Calculated minimum direct gaps of crystals of two elements

Calculations with PBE0@PBE in GPAW provided the minimum direct gaps of 8 crystals of two elements, which are presented in the following table. Structural relaxation was carried out beforehand with a different method, r2SCAN+D3(BJ). It should be added that the mean atomic mass follows from the formula alone and is not an outcome of the calculations.

```
crystal  structure  mean atomic mass (u)  minimum direct gap (eV)
Li2S        rutile                 15.31                    4.455
BeBr2         Ibam                 56.27                    7.403
HfS2     CdI2 type                 80.87                    3.581
P4S5        P2_1/m                 31.58                    3.895
PbI2     CdI2 type                153.67                    3.600
PbF4        I4/mmm                 56.64                    4.914
Cs2S        rutile                 99.29                    2.797
H2S         P4_2nm                 11.36                    6.537
```

An inverse relation between minimum direct gap and mean atomic mass is apparent. Crystals whose minimum direct gap is larger generally have a lower mean atomic mass, though not in every case. An exception is BeBr2. Its minimum direct gap (7.403 eV) is larger than that of Li2S (4.455 eV), yet its mean atomic mass, 56.27 u, is higher than the 15.31 u of Li2S. With minimum direct gap values of 3.581 eV and 3.600 eV, HfS2 and PbI2 are almost indistinguishable in this respect, whereas their mean atomic mass values, 80.87 u and 153.67 u, are clearly distinct.